Calculations with r2SCAN in VASP provide the mean nearest-neighbour distance and effective electron mass of the 13 crystals that contain carbon gathered in the table below.

```
crystal            mean nearest-neighbour distance (Å)  electron mass (mₑ)
Si2CO6 (C2)                                      1.483                0.52
NaCO2 (P2_1/c)                                   1.522                2.59
Si3GeC2N8 (Pm)                                   1.602                0.48
Na4PC4N3 (Fmm2)                                  1.691                1.58
Zr2CN4 (P-3m1)                                   1.730                0.73
K2CO3 (P6_3/mmc)                                 1.788                0.60
CsCdCO3F (P-6m2)                                 1.845                0.41
HfSi2C3 (P3m1)                                   1.928                0.86
Al4C3 (R-3m)                                     1.961                0.35
TaGaC2 (P6_3mc)                                  2.022                0.57
MgAl2C2 (P-3m1)                                  2.099                0.36
Al2TeC (I-42d)                                   2.175                0.29
SnC (zinc blende)                                2.187                0.09
```

Comparing the effective electron mass with the mean nearest-neighbour distance, one finds that a larger effective electron mass goes with a smaller mean nearest-neighbour distance in most of the table. The tendency does not hold everywhere. Compared with Si3GeC2N8, HfSi2C3 has the larger effective electron mass (0.86 mₑ against 0.48 mₑ) but a mean nearest-neighbour distance that is larger, 1.928 Å against 1.602 Å. The mean nearest-neighbour distances range from 1.483 Å for Si2CO6 up to 2.187 Å for SnC.